Surface energy and mean nearest-neighbour distance of films that contain silicon: calculated values

I calculated the surface energy and mean nearest-neighbour distance of 8 films that contain silicon with PET-MAD-S 1.6, using UPET 0.3.1, and the values are collected below.

```json
[
  {"crystal": "Si3C(11-20)", "crystal structure": "R3m", "film": "9.9 Å", "surface energy (J/m²)": 0.926, "mean nearest-neighbour distance (Å)": 1.991},
  {"crystal": "Pt2SiGe(100)", "crystal structure": "Pmn2_1", "film": "3.7 Å", "surface energy (J/m²)": 0.978, "mean nearest-neighbour distance (Å)": 2.443},
  {"crystal": "CoSi2(110)", "crystal structure": "fluorite", "film": "3.8 Å", "surface energy (J/m²)": 1.802, "mean nearest-neighbour distance (Å)": 2.250},
  {"crystal": "Ti2WSi6(001)", "crystal structure": "C222", "film": "19.4 Å", "surface energy (J/m²)": 1.837, "mean nearest-neighbour distance (Å)": 2.538},
  {"crystal": "MoSiC2(11-20)", "crystal structure": "P6_3mc", "film": "7.7 Å", "surface energy (J/m²)": 1.993, "mean nearest-neighbour distance (Å)": 1.880},
  {"crystal": "NbSiAs(100)", "crystal structure": "P4/nmm", "film": "6.9 Å", "surface energy (J/m²)": 2.003, "mean nearest-neighbour distance (Å)": 2.565},
  {"crystal": "ZrSiC2(010)", "crystal structure": "Pmc2_1", "film": "18.7 Å", "surface energy (J/m²)": 2.004, "mean nearest-neighbour distance (Å)": 1.952},
  {"crystal": "WSi2(110)", "crystal structure": "I4/mmm", "film": "4.5 Å", "surface energy (J/m²)": 2.324, "mean nearest-neighbour distance (Å)": 2.523}
]
```

Across these crystals, the surface energy shows no clear dependence on the mean nearest-neighbour distance.